The maximum shift of a host atom and density of states near the Fermi level of 11 point defects in crystals that contain yttrium are shown below. They were computed with VASP 6.6.1 at the r2SCAN level.

```
crystal  crystal structure                                            defect  max. shift of a host atom (Å)  DOS within 0.4 eV of the Fermi level (states/eV per atom)
YB6                  Pm-3m                  C interstitial, cell of 29 atoms                           0.41                                                        0.1
YAl3              P6_3/mmc                       Y vacancy, cell of 23 atoms                           0.26                                                        0.4
YAg              CsCl type                       Y vacancy, cell of 31 atoms                           0.17                                                        0.7
Y3InP4               Pm-3m                Y-on-In antisite, cell of 32 atoms                           0.01                                                        0.1
YTiGe               P4/nmm                       Y vacancy, cell of 23 atoms                           0.22                                                        1.0
YHg              CsCl type                       Y vacancy, cell of 31 atoms                           0.18                                                        0.8
Y3Pd4                  R-3  Y-on-Pd antisite (site 2 of 3), cell of 28 atoms                           0.43                                                        0.6
YC2                 I4/mmm                       Y vacancy, cell of 23 atoms                           0.07                                                        0.2
YIn3N4               Pm-3m                      In vacancy, cell of 31 atoms                           0.20                                                        0.5
YSc3B8              P6/mmm         B vacancy (site 2 of 2), cell of 23 atoms                           0.29                                                        0.3
YSe              rock salt                 Se interstitial, cell of 33 atoms                           0.45                                                        0.5
```

The density of states near the Fermi level does not follow the maximum shift of a host atom in any clear way here.